Calculated density of states near the Fermi level and substitution energy of tellurium-doped crystals

Here are 7 tellurium-doped crystals with their density of states near the Fermi level and substitution energy. Every value comes from a PBE calculation run in VASP.

```
crystal,crystal structure,defect,DOS within 0.4 eV of the Fermi level (states/eV per atom),substitution energy (eV)
Ga4In2Sb5P,Pm,"Te-doped, cell of 24 atoms",0.126,-0.1
CsMn2P2,I4/mmm,"Te-doped, cell of 25 atoms",0.690,0.9
PdS2,Pa-3,"Te-doped, cell of 24 atoms",0.581,0.3
Na2Re2AsP,P4mm,"Te-doped, +3% biaxial strain in the (001) plane, cell of 24 atoms",0.469,1.1
Pd8PI,P-4,"Te-doped, cell of 40 atoms",0.537,1.6
Sc8P3I3,C2/m,"Te-doped, cell of 28 atoms",0.781,-1.1
NiAsSe,P2_13,"Te-doped, cell of 24 atoms",0.498,0.4
```

In this set, the density of states near the Fermi level does not follow the substitution energy in any obvious way. Of all the crystals here, Te-doped Pd8PI has the highest substitution energy (1.6 eV) and Te-doped Sc8P3I3 the lowest (-1.1 eV).